Calculated shear modulus, formation energy and Debye temperature of crystals that contain magnesium

The following values of the shear modulus, formation energy and Debye temperature refer to 12 crystals that contain magnesium and were obtained from MACE-MPA-0 calculations performed with MACE. While the other quantities are calculated, the mean atomic mass is fixed by the chemical formula.

| crystal | structure | mean atomic mass (u) | shear modulus (GPa) | formation energy (eV/atom) | elastic Debye temperature (K) |
|---|---|---|---|---|---|
| MgCd | P4/mmm | 68.36 | 11.4 | -0.09 | 177 |
| MgAlGaSe4 | R3m | 62.41 | 15.9 | -0.77 | 223 |
| Sr2MgPd2 | C2/c | 82.48 | 19.6 | -0.60 | 217 |
| SrMgCuAs2 | P3m1 | 65.06 | 25.7 | -0.66 | 273 |
| Mg2Ge | antifluorite | 40.41 | 33.5 | -0.27 | 389 |
| Lu3MgO | Pm-3m | 113.04 | 37.3 | -1.25 | 247 |
| MgGe2B2 | Pnnm | 38.24 | 41.1 | 0.27 | 419 |
| CaMgNb2P4 | P4/mmm | 46.76 | 52.9 | -0.58 | 443 |
| MgZnSnO4 | Pmma | 38.91 | 54.5 | -2.03 | 463 |
| Mg2GeO4 | P-3m1 | 26.46 | 57.1 | -2.43 | 567 |
| MgGa6Fe6 | P6/mmm | 59.82 | 60.2 | -0.19 | 401 |
| MgHfO3 | Pnma | 50.16 | 93.7 | -3.28 | 528 |

With 93.7 GPa, MgHfO3 shows the highest shear modulus of the set, while MgCd, with 11.4 GPa, shows the lowest. For most pairs of crystals in the table, the one with the higher Debye temperature also has the higher shear modulus. CaMgNb2P4 and MgGa6Fe6 illustrate that the relation is not strict: CaMgNb2P4 has the higher Debye temperature of the two (443 K against 401 K), yet the lower shear modulus (52.9 GPa against 60.2 GPa). Averaged over the 4 crystals that contain oxygen, the shear modulus is 60.6 GPa. For the others it is 32.5 GPa.